### Transverse speed of sound, longitudinal speed of sound and lattice parameter a for crystals of space group C222

I calculated the transverse speed of sound, longitudinal speed of sound and lattice parameter a of 6 crystals of space group C222 with Stillinger-Weber, using LAMMPS, and put the results in the table below.

| crystal | transverse speed of sound (km/s) | longitudinal speed of sound (km/s) | a (Å) |
|---|---|---|---|
| Hg5TeSe2S2 | 1.5 | 3.17 | 6.057 |
| Cd6TeSeS4 | 2.6 | 4.42 | 5.964 |
| Hg6Te4SeS | 1.4 | 2.90 | 6.284 |
| Zn6Te4SeS | 2.3 | 4.49 | 5.900 |
| ZnCd3HgTe4Se | 1.8 | 3.42 | 6.308 |
| ZnCdHgSe3 | 2.0 | 3.72 | 5.926 |

I get the largest lattice parameter a for ZnCd3HgTe4Se, 6.308 Å, and the smallest lattice parameter a for Zn6Te4SeS, 5.900 Å. As a rough trend, the entries with a higher longitudinal speed of sound have a smaller lattice parameter a. It doesn't hold for every pair. For Cd6TeSeS4 I get a longitudinal speed of sound of 4.42 km/s and a lattice parameter a of 5.964 Å, for ZnCdHgSe3 a longitudinal speed of sound of 3.72 km/s and a lattice parameter a of 5.926 Å, so Cd6TeSeS4 has the higher longitudinal speed of sound but its lattice parameter a is larger.